**Crystals that contain selenium: band gap, density and volume per atom**

The table lists the band gap, density and volume per atom of 8 crystals that contain selenium, calculated with r2SCAN+D3(BJ) in GPAW. Unlike the other columns, the mean atomic mass follows directly from the formula.

| crystal | band gap (eV) | density (g/cm³) | volume per atom (Å³) | mean atomic mass (u) |
|---|---|---|---|---|
| Nb3ReSe4S4 (P3m1) | 0.0 | 6.2 | 20.2 | 75.75 |
| NbMoSe4 (P-3m1) | 0.0 | 6.6 | 21.2 | 84.12 |
| ZrTeSe (P6_3mc) | 0.2 | 5.8 | 28.3 | 99.27 |
| SeI2 (rutile) | 1.0 | 4.4 | 42.0 | 110.92 |
| W3MoSeS7 (Pm) | 1.0 | 7.2 | 18.3 | 79.24 |
| VSe2 (CdI2 type) | 0.0 | 5.9 | 19.7 | 69.63 |
| TaSe5 (Cmcm) | 0.0 | 6.5 | 24.5 | 95.97 |
| Te2Se (C2) | 0.5 | 6.0 | 30.9 | 111.39 |

The volume per atom is mostly larger where the mean atomic mass is higher, though not in every case. The tendency does not hold for W3MoSeS7 and Nb3ReSe4S4. The mean atomic mass of W3MoSeS7 is higher, 79.24 u against 75.75 u, but its volume per atom, 18.3 Å³, is smaller than that of Nb3ReSe4S4, 20.2 Å³. The mean atomic mass of SeI2 (110.92 u) is close to that of Te2Se (111.39 u), whereas the volume per atom differs markedly, at 42.0 Å³ and 30.9 Å³.